Progress table: ionisation energy, band gap, electron affinity and mean nearest-neighbour distance of films that contain nitrogen

Below are the ionisation energy, band gap, electron affinity and mean nearest-neighbour distance for 7 films that contain nitrogen. I obtained every value from r2SCAN calculations run in VASP 6.6.1.

| crystal | crystal structure | film | ionisation energy (eV) | band gap (eV) | electron affinity (eV) | mean nearest-neighbour distance (Å) |
|---|---|---|---|---|---|---|
| Li2CN2(100) | I4/mmm | 3.7 Å | 5.10 | 4.07 | 1.03 | 1.5270 |
| AlN(110) | zinc blende | 6.2 Å | 5.91 | 3.01 | 2.90 | 1.8169 |
| YSc4N5(001) | I4/m | 9.1 Å | 3.50 | 0.55 | 2.95 | 2.2151 |
| NaNO2(110) | Imm2 | 8.9 Å | 6.00 | 2.86 | 3.14 | 1.5442 |
| GaAlN2(010) | Cm | 4.7 Å | 5.64 | 2.03 | 3.61 | 1.8386 |
| AlGa2B3N6(010) | Cm | 4.3 Å | 5.11 | 1.12 | 3.99 | 1.5787 |
| GeSn2N4(010) | P2_1/m | 8.3 Å | 5.87 | 0.39 | 5.48 | 1.8982 |

I see a general tendency for a larger electron affinity to go with a smaller band gap. I note an exception in GaAlN2(010) compared with YSc4N5(001): its electron affinity is larger (3.61 eV versus 2.95 eV), while its band gap is larger (2.03 eV versus 0.55 eV). The band gap ranges from 0.39 eV for GeSn2N4(010) to 4.07 eV for Li2CN2(100).